# Sheets that contain tin: ionisation energy, electron affinity and minimum direct gap

This table summarises the ionisation energy, electron affinity and minimum direct gap of 10 sheets that contain tin. The values are not measured but were calculated with r2SCAN+rVV10 in VASP 6.6.1. The structures used here are those obtained from a previous relaxation with rev-vdW-DF2.

| crystal | form | ionisation energy (eV) | electron affinity (eV) | minimum direct gap (eV) |
|---|---|---|---|---|
| Sn2TeSe | single layer | 4.256 | 3.39 | 0.864 |
| SnO | 5 layers | 4.365 | 3.93 | 1.999 |
| SnPbO2 | 2 layers | 4.391 | 2.80 | 2.339 |
| SnSe | 2 layers | 4.551 | 3.51 | 1.226 |
| GeSnSe2 | single layer | 4.918 | 3.92 | 1.385 |
| SnSb2Te4 | single layer | 5.013 | 4.20 | 0.844 |
| Sn2BiSb3Te8 | single layer | 5.034 | 4.21 | 0.911 |
| GeSnBi4Te8 | single layer | 5.134 | 4.24 | 1.148 |
| Sn2AsBr | 2 layers | 5.260 | 4.71 | 1.093 |
| PtSnSe4 | 2 layers | 5.967 | 4.87 | 1.312 |

PtSnSe4 stands at the upper end of the range, with an ionisation energy of 5.967 eV, and Sn2TeSe at the lower end, with 4.256 eV. Crystals with a larger electron affinity tend, on the whole, to have a higher ionisation energy as well. SnO departs from this trend. Its electron affinity is larger than that of SnSe (3.93 eV against 3.51 eV), yet its ionisation energy is lower (4.365 eV against 4.551 eV).